Here we report calculated volume per atom and density of states near the Fermi level for 13 crystals that contain zirconium. All values come from PBEsol calculations run in the unnamed code.

```
crystal    structure  volume per atom (Å³)  DOS within 0.2 eV of the Fermi level (states/eV per atom)
LuZr              Cm                 24.61                                                      1.208
ZrRuAs         P-62m                 16.06                                                      0.624
Zr2PC          P-3m1                 15.28                                                      0.585
ZrCuF6         Fm-3m                 16.06                                                      0.498
Zr2V2SiGe       P4mm                 16.18                                                      0.477
ZrRuSi         P-62m                 15.58                                                      0.463
ZrHf2TiN2       Amm2                 14.48                                                      0.445
ZrHf2MoN4       P3m1                 11.40                                                      0.404
ZrHfTi2N4       Pmmm                 10.59                                                      0.399
Zr4CrN5         Immm                 11.24                                                      0.332
ZrTa3C4         R-3m                 11.33                                                      0.282
Zr5C2N3         R-3m                 12.19                                                      0.250
ZrSiGe2N4        I-4                 13.99                                                      0.244
```

As a rule, though not a strict one, the density of states near the Fermi level increases along with the volume per atom. The trend does not hold for ZrSiGe2N4 and ZrHfTi2N4. Although the volume per atom of ZrSiGe2N4 is larger (13.99 Å³ versus 10.59 Å³), its density of states near the Fermi level (0.244 states/eV per atom) is lower than that of ZrHfTi2N4 (0.399 states/eV per atom). At the top end of the density of states near the Fermi level values sits LuZr with 1.208 states/eV per atom. At the bottom end is ZrSiGe2N4 with 0.244 states/eV per atom.